Calculations with PBEsol+DMFT in w2dynamics were made for 12 crystals that contain silicon, and the maximum instantaneous d-shell moment, Sommerfeld coefficient and quasiparticle mass enhancement obtained from them are listed below. All structures used here had first been relaxed with r2SCAN. The calculations assume a paramagnet at 600 K.

<table>
<tr><th>crystal</th><th>max. instantaneous moment of a d shell (μB)</th><th>Sommerfeld coefficient γ (mJ/(K²·mol of atoms))</th><th>mass enhancement</th></tr>
<tr><td>Fe2SiGe (P2_1)</td><td>1.733</td><td>4.056</td><td>1.689</td></tr>
<tr><td>LiCo2Si (Heusler)</td><td>1.333</td><td>1.196</td><td>1.381</td></tr>
<tr><td>Ti3MoSi2 (Fmm2)</td><td>1.766</td><td>2.137</td><td>1.160</td></tr>
<tr><td>HfMoSi (P-62m)</td><td>1.757</td><td>3.218</td><td>1.135</td></tr>
<tr><td>TiSi2 (I4/mmm)</td><td>1.636</td><td>2.059</td><td>1.120</td></tr>
<tr><td>TiPtSiGe (Pmn2_1)</td><td>1.627</td><td>1.200</td><td>1.117</td></tr>
<tr><td>TaMoSi (Fmmm)</td><td>1.767</td><td>2.258</td><td>1.075</td></tr>
<tr><td>NbSiC2 (P6_3mc)</td><td>1.633</td><td>1.107</td><td>1.069</td></tr>
<tr><td>NbSiC2 (R3m)</td><td>1.627</td><td>1.184</td><td>1.059</td></tr>
<tr><td>RuSi (CsCl type)</td><td>1.400</td><td>0.258</td><td>1.056</td></tr>
<tr><td>Ni2PtSi4 (R-3m)</td><td>0.970</td><td>0.644</td><td>1.043</td></tr>
<tr><td>LaRhSi (P2_13)</td><td>1.145</td><td>0.735</td><td>1.028</td></tr>
</table>

Among the crystals of the table, Fe2SiGe had the largest Sommerfeld coefficient, at 4.056 mJ/(K²·mol of atoms), and RuSi the smallest, at 0.258 mJ/(K²·mol of atoms). Crystals with a larger maximum instantaneous d-shell moment tended to have a larger Sommerfeld coefficient as well. An exception was found in Ti3MoSi2 and Fe2SiGe. Although the maximum instantaneous d-shell moment was larger for Ti3MoSi2 (1.766 μB) than for Fe2SiGe (1.733 μB), the Sommerfeld coefficient of Ti3MoSi2 was smaller: 2.137 mJ/(K²·mol of atoms) against 4.056 mJ/(K²·mol of atoms).